This table summarises the elastic constant C13, Young's modulus, elastic constant C33 and volume per atom of 9 crystals that contain sulfur. The values are not measured but were calculated with PET-MAD-S 1.6+D3(BJ) in UPET.

<table>
<tr><th>crystal</th><th>structure</th><th>C13 (GPa)</th><th>Young's modulus (GPa)</th><th>C33 (GPa)</th><th>volume per atom (Å³)</th></tr>
<tr><td>Al2SeS</td><td>P6_3mc</td><td>10.6</td><td>48.16</td><td>34.4</td><td>23.3</td></tr>
<tr><td>In4SeS3</td><td>P3m1</td><td>13.8</td><td>42.14</td><td>41.0</td><td>27.1</td></tr>
<tr><td>In2SeS</td><td>P-3m1</td><td>13.9</td><td>41.53</td><td>43.2</td><td>27.8</td></tr>
<tr><td>NaGaTeS</td><td>R3m</td><td>17.1</td><td>17.38</td><td>43.5</td><td>28.9</td></tr>
<tr><td>KGaTeS</td><td>R3m</td><td>16.3</td><td>40.29</td><td>59.4</td><td>33.7</td></tr>
<tr><td>LiGaTeS</td><td>R3m</td><td>17.1</td><td>42.41</td><td>63.5</td><td>24.5</td></tr>
<tr><td>Hg3SeS2</td><td>R3</td><td>40.3</td><td>33.57</td><td>84.5</td><td>26.9</td></tr>
<tr><td>Mg5Se2S3</td><td>R3m</td><td>37.1</td><td>49.83</td><td>88.7</td><td>23.7</td></tr>
<tr><td>Zn3BeS4</td><td>P3m1</td><td>45.5</td><td>100.15</td><td>173.3</td><td>18.0</td></tr>
</table>

Zn3BeS4 stands at the upper end of the range, with an elastic constant C33 of 173.3 GPa, and Al2SeS at the lower end, with 34.4 GPa. As a rule, though with some exceptions, the crystals with a higher elastic constant C33 are also those with a higher elastic constant C13. KGaTeS departs from this tendency. Its elastic constant C33 is higher than that of NaGaTeS (59.4 GPa against 43.5 GPa), yet its elastic constant C13 is lower (16.3 GPa against 17.1 GPa). The series LiGaTeS 63.5 GPa, NaGaTeS 43.5 GPa, KGaTeS 59.4 GPa, in which one element descends its group, shows an elastic constant C33 that changes direction along the way.